## Formation energy and density of crystals of three elements

Each row is one of 8 crystals of three elements. The columns give formation energy and density. Every value was calculated with optB88-vdW, using VASP.

```
crystal,structure,formation energy (eV/atom),density (g/cm³)
TaInO4,P2/c,-2.634,8.0
Hf2SO,P-6m2,-2.000,11.5
CoPtSi,P6_3/mmc,-0.339,12.2
ZnGa2Pt,P-3m1,-0.331,9.2
ScGaSb2,R-3m,-0.320,5.8
V3B2C,Amm2,-0.310,5.2
Be2PbP2,P-3m1,-0.199,5.5
PbB2C2,I4/mcm,0.278,6.8
```

No crystal here exceeds PbB2C2 in formation energy, at 0.278 eV/atom. None falls below TaInO4, at -2.634 eV/atom. Sorting by formation energy roughly reverses the order by density. The crystals with a higher formation energy mostly show a lower density. Compare CoPtSi with TaInO4. The formation energy of CoPtSi is higher, at -0.339 eV/atom against -2.634 eV/atom. The density of CoPtSi is higher, at 12.2 g/cm³ against 8.0 g/cm³. This breaks the trend.